Minimum direct gaps across crystals that contain oxygen

Using FLEUR MaX-R8.1 with WC, we computed the minimum direct gaps of 7 crystals that contain oxygen. The table summarizes the results. All crystal structures used here come from an earlier relaxation with PBE. Mean atomic masses come from the chemical formulas, not from the calculations.

```
crystal           structure  mean atomic mass (u)  minimum direct gap (eV)
Sr2TiO4              I4/mmm                  41.0                     2.11
Ba2ZrTiO6             Fm-3m                  51.0                     2.28
LiBiO3                 R-3c                  52.8                     0.64
WO3               ReO3 type                  58.0                     1.59
La2YAl3O9              Cmmm                  39.4                     3.42
CaZrO3     cubic perovskite                  35.9                     3.58
NaYO2              I4_1/amd                  36.0                     4.13
```

Across the table, mean atomic mass and minimum direct gap mostly move in opposite directions, a higher mean atomic mass usually meaning a smaller minimum direct gap. Despite a mean atomic mass of 51.0 u, higher than the 41.0 u of Sr2TiO4, Ba2ZrTiO6 has a minimum direct gap of 2.28 eV, which is larger than the 2.11 eV of Sr2TiO4. The largest minimum direct gap in the table belongs to NaYO2 (4.13 eV), the smallest to LiBiO3 (0.64 eV).